# The calculated formation energies of a set of crystals of space group I4mm

Using PBEsol in CP2K 2026.2, we calculated the formation energies of 12 crystals of space group I4mm, and the results are collected in the table below. Unlike the other columns, the mean atomic mass was not calculated but simply read off the chemical formula.

\begin{tabular}{lrr}
\hline
crystal & mean atomic mass (u) & formation energy (eV/atom) \\
\hline
Ta3W4 & 182.60 & 0.30 \\
TaSbSe5 & 99.65 & 0.14 \\
CoW2Si3Ge3 & 80.97 & -0.07 \\
BaIn2AgIr & 133.41 & -0.17 \\
NbW2Si3Ge3 & 84.75 & -0.25 \\
VSiGe & 50.55 & -0.32 \\
TaW2MoSi6Ge2 & 79.86 & -0.33 \\
TiTaWC3 & 74.78 & -0.61 \\
LaIrSi3 & 83.08 & -0.86 \\
TiGeTeO2 & 56.02 & -1.63 \\
BaTiTeO2 & 68.96 & -2.17 \\
HfNbPb2O6 & 78.18 & -2.35 \\
\hline
\end{tabular}

No crystal in the table has a formation energy above that of Ta3W4, which comes to 0.30 eV/atom, and none falls below that of HfNbPb2O6, at -2.35 eV/atom. A higher formation energy tends to go with a higher mean atomic mass in this table. One pair that breaks the pattern is VSiGe and HfNbPb2O6. Although VSiGe has a higher formation energy (-0.32 eV/atom, compared with -2.35 eV/atom for HfNbPb2O6), its mean atomic mass is lower (50.55 u, compared with 78.18 u). If the table is split in two, the 3 crystals that contain oxygen average -2.05 eV/atom in formation energy, while the remaining ones average -0.24 eV/atom.